We calculated the net spin moment per atom, degree of spin polarisation near the Fermi level and density of states near the Fermi level for 13 crystals of space group Cmmm with revPBE in SIESTA, and the results are listed below. A different method, PBE, was used earlier to relax the crystal structures. You do not need a calculation for the mean atomic mass: it comes straight from the formula.

\begin{tabular}{lrrrr}
\hline
crystal & net moment per atom (μB) & mean atomic mass (u) & degree of spin polarisation (\%) & DOS within 0.2 eV of the Fermi level (states/eV per atom) \\
\hline
Fe3Co2Pd & 2.099 & 65 & 71.56 & 0.92 \\
Fe3Co2Pt & 2.078 & 80 & 71.56 & 0.92 \\
HfVO4 & 0.167 & 49 & 100.00 & 0.49 \\
Mn2AlB2 & 0.164 & 32 & 35.74 & 0.50 \\
VGeO4 & 0.166 & 31 & 97.25 & 0.43 \\
TiVO4 & 0.167 & 27 & 99.96 & 0.49 \\
Co3Rh & 1.469 & 70 & 60.99 & 1.28 \\
Fe3Co2Ni & 2.104 & 57 & 71.62 & 0.96 \\
AlFe2B2 & 0.553 & 32 & 4.11 & 0.31 \\
MnFe3Co2 & 2.187 & 57 & 27.39 & 0.71 \\
Fe5Pt2Ru & 1.797 & 96 & 13.93 & 1.30 \\
MnFe2 & 1.775 & 56 & 52.47 & 1.07 \\
TiRuO4 & 0.203 & 35 & 37.40 & 0.57 \\
\hline
\end{tabular}

For this set of crystals, there is no clear link between the mean atomic mass and the degree of spin polarisation near the Fermi level. The highest degree of spin polarisation near the Fermi level belongs to HfVO4 (100.00 %), and the lowest to AlFe2B2 (4.11 %).